Crystals of space group P6_3/mmc that contain oxygen: mean nearest-neighbour distance, effective electron mass and minimum direct gap

This table holds calculated values of the mean nearest-neighbour distance, effective electron mass and minimum direct gap for 12 crystals of space group P6_3/mmc that contain oxygen. The calculations were done in VASP at the PBEsol level.

```
crystal    mean nearest-neighbour distance (Å)  electron mass (mₑ)  minimum direct gap (eV)
AlCuO2                                  1.8685                0.69                    2.521
SrTiO3                                  2.0773                0.61                    1.793
SiO2                                    1.6099                0.59                    5.471
SrHfO3                                  2.1596                0.57                    3.659
CaHfO3                                  2.1169                0.46                    3.683
GeO2                                    1.7186                0.33                    2.858
Zn2AlInO5                               1.9491                0.25                    1.607
ScZn2InO5                               1.9993                0.24                    1.594
Zn4AlGaO7                               1.9390                0.23                    1.126
Zn4AlInO7                               1.9551                0.22                    1.225
Zn2GaInO5                               1.9759                0.19                    1.212
ScAlCd4O7                               2.0770                0.18                    0.485
```

SiO2 has the largest minimum direct gap of the table, 5.471 eV. At the other end is ScAlCd4O7, with 0.485 eV. There is a general tendency for the effective electron mass to be larger in crystals whose minimum direct gap is larger. Compare CaHfO3 with AlCuO2. Although the minimum direct gap of CaHfO3 (3.683 eV) is larger than that of AlCuO2 (2.521 eV), the effective electron mass of CaHfO3 (0.46 mₑ) is smaller than that of AlCuO2 (0.69 mₑ). Likewise, SrHfO3 and SrTiO3 do not follow the tendency. With 3.659 eV, the minimum direct gap of SrHfO3 is larger than the 1.793 eV of SrTiO3, but its effective electron mass of 0.57 mₑ is smaller than the 0.61 mₑ found for SrTiO3. The mean minimum direct gap is 1.353 eV among the 5 crystals that contain zinc and 2.924 eV among the rest.

It is worth remembering that not all crystals considered here are known to be makeable. Calculations of this kind cannot settle that, and some exist only on paper.